This entry records the elastic constant C33, elastic constant C13 and volume per atom of 14 crystals that contain phosphorus. The values came from SevenNet-0+D3(BJ) calculations run in SevenNet.

\begin{tabular}{lrrrr}
\hline
crystal & structure & C33 (GPa) & C13 (GPa) & volume per atom (Å³) \\
\hline
BaMgAg2P2O8 & P-3m1 & 131 & 63 & 12.7 \\
K2BaMgP2O8 & P-3m1 & 148 & 35 & 13.3 \\
Lu4P2O3 & P-6m2 & 219 & 80 & 16.8 \\
CdPO3 & R3 & 33 & 12 & 16.8 \\
LaZnPO & P4/nmm & 99 & 54 & 17.5 \\
Y4P2O3 & P-6m2 & 181 & 76 & 18.5 \\
AlGa4P5 & R3m & 126 & 57 & 20.2 \\
AlGa3In2P6 & P3m1 & 133 & 52 & 21.9 \\
AlGa4As4P & R3m & 119 & 46 & 22.3 \\
Al2GaIn4P7 & R3m & 119 & 50 & 23.1 \\
AlIn4P5 & R3m & 114 & 45 & 24.4 \\
GaIn4P5 & R3m & 107 & 44 & 24.4 \\
Mg2PBr & R3m & 7 & 16 & 25.7 \\
In3As2P & I-4m2 & 77 & 45 & 27.3 \\
\hline
\end{tabular}

A higher elastic constant C33 tended to go with a higher elastic constant C13 in this table. One case ran the other way: K2BaMgP2O8, with the higher elastic constant C33 (148 GPa against 99 GPa for LaZnPO), had an elastic constant C13 of 35 GPa, lower than the 54 GPa of LaZnPO. Lu4P2O3 came out with the highest elastic constant C33 (219 GPa), while Mg2PBr had the lowest elastic constant C33 (7 GPa).